Each row of the table is one of 10 crystals of space group P4/mmm. The elastic constant C11 and density are given for each. The calculations used PBEsol and were run in VASP.

```
crystal	C11 (GPa)	density (g/cm³)
InAu2Pd	182	15.000
Co5Pd	395	9.951
Ba2InSbO6	274	7.026
RbHf2AlO6	333	6.639
Ag2ClF	68	6.474
MgCu3O4	275	6.303
Ca2TaAlO6	408	5.525
FeSi2	367	5.075
SrCaTi2O6	354	4.574
Cs2YAgCl6	66	3.638
```

Look at the density and elastic constant C11 columns side by side. No clear trend appears in this set.